We calculated the maximum zone-centre phonon frequency without LO shift and density of states near the Fermi level of 6 crystals of three elements with r2SCAN. The calculations were run in VASP 6.6.1, and the results are collected in the table below.

```
crystal            max. phonon at Γ, no LO shift (cm⁻¹)  DOS within 0.2 eV of the Fermi level (states/eV per atom)
ThPd2Si2 (I4/mmm)                                 412.2                                                      0.422
SrSi2Ge2 (P-3m1)                                  329.9                                                      0.219
LaIrSi3 (I4mm)                                    380.9                                                      0.304
Sn2SbI (P-6m2)                                    142.2                                                      0.138
Al4Ni3Rh (P4/mmm)                                 405.6                                                      0.492
HfMoN2 (P4/mmm)                                   485.6                                                      0.619
```

Broadly, the density of states near the Fermi level follows the maximum zone-centre phonon frequency without LO shift: a higher maximum zone-centre phonon frequency without LO shift mostly goes with a higher density of states near the Fermi level. Compare ThPd2Si2 with Al4Ni3Rh: the maximum zone-centre phonon frequency without LO shift of ThPd2Si2 is higher (412.2 cm⁻¹ against 405.6 cm⁻¹), while its density of states near the Fermi level is lower (0.422 states/eV per atom against 0.492 states/eV per atom). This runs against the tendency.